# Calculated distance to the site's neighbours, change in volume per atom and substitution energy for point defects in crystals that contain cadmium

MACE-MPA-0 calculations in MACE gave the distance to the site's neighbours, change in volume per atom and substitution energy listed here for 9 point defects in crystals that contain cadmium.

| crystal | crystal structure | defect | mean distance to neighbours (Å) | change in volume (%) | substitution energy (eV) |
|---|---|---|---|---|---|
| NaCdP | P6_3mc | Li-doped, cell of 24 atoms | 2.470 | -0.8 | -0.4 |
| CdSiAs2 | I-42d | Zn-doped, cell of 32 atoms | 2.533 | -1.2 | -0.2 |
| CdS | wurtzite | Br-doped, +0.75% biaxial strain in the (0001) plane, cell of 36 atoms | 2.902 | 0.9 | 0.0 |
| ZnCdGe2P4 | I-4 | In-doped, cell of 32 atoms | 2.580 | 0.4 | 0.2 |
| ZnCdTe2 | P3m1 | Al-doped, +1.5% biaxial strain in the (0001) plane, cell of 36 atoms | 2.693 | 0.0 | 0.4 |
| Cd4Se3S | P3m1 | Te-doped, cell of 32 atoms | 2.809 | 1.3 | 0.5 |
| CdSe | zinc blende | Bi-doped, cell of 32 atoms | 2.894 | 1.9 | 1.5 |
| MnCd2S3 | P3m1 | P-doped, cell of 24 atoms | 2.471 | 0.1 | 1.6 |
| Zn3CdO4 | P3m1 | Cu-doped, cell of 32 atoms | 2.040 | -0.2 | 2.2 |

Br-doped CdS has the largest distance to the site's neighbours in the table, 2.902 Å, and Cu-doped Zn3CdO4 the smallest distance to the site's neighbours, 2.040 Å. Crystals with a larger distance to the site's neighbours mostly have a larger change in volume per atom as well.

Compare Zn-doped CdSiAs2 and Cu-doped Zn3CdO4: the distance to the site's neighbours of Zn-doped CdSiAs2 is larger (2.533 Å against 2.040 Å), but its change in volume per atom is smaller (-1.2 % against -0.2 %). Of the crystals, 3 contain zinc. Their mean distance to the site's neighbours is 2.438 Å, against 2.680 Å for the others. The energies given are for neutral defects whose atoms are exchanged with the pure elements.